## Crystals that contain tantalum: calculated formation energy and mean nearest-neighbour distance

Calculated values of the formation energy and mean nearest-neighbour distance are presented for 15 crystals that contain tantalum. The calculations were carried out with ABINIT at the PBEsol level. Unlike the other columns, the mean atomic mass is determined by the formula and not by calculation.

| crystal | structure | mean atomic mass (u) | formation energy (eV/atom) | mean nearest-neighbour distance (Å) |
|---|---|---|---|---|
| TaNbO5 | P2/m | 50.6 | -2.73 | 1.8505 |
| LiTaO3 | P4/mbm | 47.2 | -2.70 | 2.0446 |
| KLiTa2O6 | C2 | 50.4 | -2.70 | 2.0294 |
| Li2TaNbO6 | P4/mmm | 38.4 | -2.55 | 2.1187 |
| TaSbO5 | Pm | 54.7 | -2.05 | 1.9187 |
| TiTaAlC | P6_3mc | 67.0 | -0.72 | 2.2981 |
| TaMoSi | P-62m | 101.7 | -0.58 | 2.5456 |
| TiTa2SiC2 | I4mm | 77.0 | -0.44 | 2.2214 |
| Ta2VSiC2 | I4mm | 77.5 | -0.34 | 2.1941 |
| Ta4Al3 | P6/mmm | 115.0 | -0.19 | 2.6294 |
| TaNb3Sb4 | C2 | 118.3 | -0.17 | 2.7741 |
| Ta5Mo3 | P4/mmm | 149.1 | -0.16 | 2.7524 |
| TaWMo2 | Heusler | 139.2 | -0.14 | 2.7432 |
| TaRuWMo | F-43m | 140.5 | -0.09 | 2.7169 |
| TaNb3Bi4 | C2 | 161.9 | 0.31 | 2.8535 |

Across the table, the mean nearest-neighbour distance spans from 1.8505 Å in TaNbO5 up to 2.8535 Å in TaNb3Bi4. On the whole, the data show a positive tendency, with a higher formation energy mostly found alongside a larger mean nearest-neighbour distance. Comparing TaNb3Sb4 with TaRuWMo illustrates a departure from the trend. With a mean nearest-neighbour distance of 2.7741 Å against 2.7169 Å, TaNb3Sb4 might be expected to follow the pattern, yet its formation energy of -0.17 eV/atom is lower than the -0.09 eV/atom found for TaRuWMo.